This memo covers 12 crystals of space group I4mm. For each one the table gives volume per atom and density, as calculated with PBEsol in GPAW.

| crystal | volume per atom (Å³) | density (g/cm³) |
|---|---|---|
| TaNb3Ge4Bi2Sb2 | 19.25 | 10.147 |
| TiTaNbC3 | 10.66 | 9.284 |
| Ba2Pd4Bi3As | 25.50 | 9.132 |
| GaAgSn | 19.91 | 8.237 |
| BaFe2BiP | 20.73 | 7.835 |
| BaTi2PbO6 | 12.67 | 7.028 |
| BaFe2SbP | 19.96 | 6.686 |
| BaFe2AsP | 18.22 | 6.468 |
| BaZn3Ga | 21.23 | 6.306 |
| CaIrSi3 | 17.18 | 6.118 |
| ZrTiSn2O6 | 13.42 | 5.847 |
| BaCuSnS4 | 23.03 | 4.612 |

Knowing the density of a crystal here tells you little about its volume per atom. For reference: density equals mean atomic mass over volume per atom. Taking u and Å³, the factor 1.6605 converts the result to g/cm³.